The table below gives the calculated mean nearest-neighbour distance, lattice parameter b and density of 6 crystals of space group P2_1/c that contain selenium, obtained with PBE+D3(BJ) in VASP.

```
crystal	mean nearest-neighbour distance (Å)	b (Å)	density (g/cm³)
BiSe	2.76	6.8876	8.051
ZrSe2	2.68	6.7486	6.131
HfSe2	2.66	6.6916	8.371
As2Se3	2.44	9.7047	5.330
Se3Cl2	2.32	7.8945	3.961
SiSe2	2.29	8.0558	4.003
```

Crystals with a higher density tend to have a smaller lattice parameter b. Compare As2Se3 and Se3Cl2: 5.330 g/cm³ against 3.961 g/cm³ for the density, but 9.7047 Å against 7.8945 Å for the lattice parameter b, so the lattice parameter b of As2Se3 is larger despite its higher density.